The table below lists the formation energy and band gap of 16 crystals that contain potassium, calculated with PBE in Quantum ESPRESSO. The mean atomic mass needs no calculation, since the formula alone fixes it.

```
crystal                mean atomic mass (u)  formation energy (eV/atom)  band gap (eV)
K2LiP (Cmcm)                             29                      -0.398           0.92
K4VSbO6 (P3)                             35                      -1.695           1.79
KCl (CsCl type)                          37                      -1.920           4.86
KMnP (P4/nmm)                            42                      -0.452           0.00
KScSn2O6 (Amm2)                          42                      -1.871           0.92
K8SbP5 (Amm2)                            42                      -0.385           0.00
K3NaTa2Nb2O12 (P-4m2)                    44                      -2.585           1.85
KZn4AsO3 (P-6m2)                         47                      -0.926           0.00
KBiO3 (R-3)                              59                      -1.170           1.22
K2Na2Pb2PN3 (Fmm2)                       61                       0.407           0.00
K2PbP3 (R-3m)                            63                       0.028           0.00
KIn2AgS4 (I-4)                           63                      -0.642           0.92
K2AgSb (Cmcm)                            77                      -0.417           1.18
K2SnTe3 (Cmce)                           97                      -0.690           0.93
KInTe2 (I4/mcm)                         102                      -0.705           0.99
KHg2 (Imma)                             147                      -0.282           0.00
```

K2Na2Pb2PN3 has the highest formation energy in the table, at 0.407 eV/atom, and K3NaTa2Nb2O12 the lowest, at -2.585 eV/atom. A larger band gap tends to come with a lower formation energy in this table. K2AgSb and KZn4AsO3 go against this: K2AgSb has a band gap of 1.18 eV and KZn4AsO3 one of 0.00 eV, but the formation energy is -0.417 eV/atom for K2AgSb and -0.926 eV/atom for KZn4AsO3, so that of K2AgSb is higher. KInTe2 and KScSn2O6 are a further exception. KInTe2 has the larger band gap (0.99 eV against 0.92 eV), yet its formation energy is higher (-0.705 eV/atom against -1.871 eV/atom).